# Ionisation energy, minimum direct gap and electron affinity for a set of films that contain aluminium

The table lists 9 films that contain aluminium together with their ionisation energy, minimum direct gap and electron affinity, calculated with PBE+D3(BJ) in VASP 6.6.1. The crystal structures had previously been relaxed with r2SCAN.

```
crystal	crystal structure	film	ionisation energy (eV)	minimum direct gap (eV)	electron affinity (eV)
Al5AsP4(100)	Imm2	3.9 Å	5.960	2.36	3.71
AlP(110)	zinc blende	13.5 Å	5.678	1.43	4.57
Al5SbAs3P(11-20)	R3m	4.0 Å	5.612	1.98	3.67
AlGaInAs3(11-20)	P3m1	6.2 Å	5.125	0.69	4.68
Al4GaSb5(11-20)	R3m	4.3 Å	5.082	1.51	3.68
AlInSbP(11-20)	R3m	8.6 Å	5.062	1.16	3.92
Al4Sb3As(11-20)	R3m	8.5 Å	4.965	1.22	4.10
AlGaIn4As6(010)	Cm	18.9 Å	4.798	0.52	4.28
AlGa2Sb2As(100)	Imm2	8.6 Å	4.642	0.51	4.14
```

Crystals with a larger minimum direct gap tend to have a higher ionisation energy as well. A counterexample is provided by Al4Sb3As(11-20) and AlGaInAs3(11-20). The minimum direct gap is 1.22 eV for Al4Sb3As(11-20) and 0.69 eV for AlGaInAs3(11-20), so that of Al4Sb3As(11-20) is larger. The ionisation energy is 4.965 eV for Al4Sb3As(11-20) and 5.125 eV for AlGaInAs3(11-20), so that of Al4Sb3As(11-20) is lower. With respect to the minimum direct gap, the extremes are Al5AsP4(100) at 2.36 eV and AlGa2Sb2As(100) at 0.51 eV. The mean minimum direct gap is 1.73 eV over the 4 crystals that contain phosphorus and 0.89 eV over the remaining ones.